**Calculated shear modulus and elastic constant C11 of crystals that contain zinc**

For each of 11 crystals that contain zinc, the table lists the shear modulus and elastic constant C11. These are computed values, obtained with MACE-MPA-0+D3(BJ) as implemented in MACE.

| crystal | shear modulus (GPa) | C11 (GPa) |
|---|---|---|
| ZnTeO4 (F-43m) | 6 | 58.3 |
| Zn3CdTe4 (P-43m) | 17 | 61.7 |
| ZnSn7O8 (I4mm) | 19 | 93.1 |
| MgZn2Se3 (P3m1) | 21 | 89.2 |
| Sc2ZnSnO6 (P-6m2) | 29 | 196.6 |
| Zn4Si3GeAs8 (P-4) | 30 | 104.8 |
| Zn3CdO4 (R-3m) | 60 | 251.0 |
| ZnGa4CdO8 (F-43m) | 60 | 210.5 |
| Sc2ZnO4 (spinel) | 72 | 237.9 |
| MgZnGe2O6 (R3) | 79 | 341.1 |
| Zn4SiGeSn2O12 (R3) | 93 | 359.8 |

The highest elastic constant C11 in the table belongs to Zn4SiGeSn2O12, at 359.8 GPa. The lowest belongs to ZnTeO4, at 58.3 GPa. There is a tendency for the elastic constant C11 to be higher when the shear modulus is higher. Compare MgZn2Se3 with ZnSn7O8. The shear modulus of MgZn2Se3 is higher (21 GPa against 19 GPa), while its elastic constant C11 is lower (89.2 GPa against 93.1 GPa), contrary to the tendency. Averaged over the 8 crystals that contain oxygen, the elastic constant C11 is 218.5 GPa. The remaining crystals give a mean of 85.2 GPa.